Crystals of space group C2/c: band gaps

For this table I ran CP2K 2026.2 with PBEsol on 9 crystals of space group C2/c and took their band gaps from the output. Before these calculations I had relaxed the crystal structures with r2SCAN. I added the mean atomic mass for comparison, but it comes straight from the formula rather than from the calculations.

```
crystal    band gap (eV)  mean atomic mass (u)
NaNbO3               3.7                  32.8
CaCdSi2O6            3.5                  30.5
PtP2                 0.0                  85.7
YNbO4                3.6                  41.0
CaZnSi2O6            4.2                  25.8
SbO2                 2.1                  51.3
Al2SiO5              5.8                  20.3
YSc2In2N5            1.5                  47.8
CaMgSi2O6            5.0                  21.7
```

As far as I can see, band gap tends to drop as mean atomic mass rises in this set. An exception I noticed is NaNbO3: its mean atomic mass of 32.8 u is above the 30.5 u of CaCdSi2O6, but its band gap, 3.7 eV, is larger than the 3.5 eV I get for CaCdSi2O6. For the 4 crystals that contain silicon I get a mean band gap of 4.6 eV, against 2.2 eV for all the others. The spread in band gap is set by Al2SiO5, at 5.8 eV, and PtP2, at 0.0 eV.

As usual for PBEsol, the calculated band gaps are likely smaller than the measured ones.